The density of states near the Fermi level, surface energy and work function of 7 films with (010) faces are tabulated below. I obtained them from calculations with PW91, carried out in SIESTA 5.4.2.

```
crystal,crystal structure,film,DOS within 0.2 eV of the Fermi level (states/eV per atom),surface energy (J/m²),work function (eV)
PtIrSi2(010),P2_1/m,3.5 Å,0.5,1.485,4.8
NiIrGe2(010),P2_1/m,5.4 Å,0.5,1.638,4.5
RuWO4(010),Cmmm,10.3 Å,0.5,1.019,5.1
YPt(010),Pnma,4.5 Å,0.6,1.423,3.2
V3Ga(010),Cmmm,8.3 Å,1.0,1.758,4.2
CoAuSi2(010),Pmn2_1,11.0 Å,0.4,1.232,4.6
AlMo3(010),Immm,6.6 Å,0.9,2.505,4.5
```

Of all entries, AlMo3(010) shows the highest surface energy (2.505 J/m²), while RuWO4(010) shows the lowest surface energy (1.019 J/m²). The data show a positive link between density of states near the Fermi level and surface energy, although some crystals may not follow it. I find that YPt(010) and NiIrGe2(010) break the tendency. YPt(010) has the higher density of states near the Fermi level (0.6 states/eV per atom to 0.5 states/eV per atom), while its surface energy, 1.423 J/m², is lower than that of NiIrGe2(010), 1.638 J/m².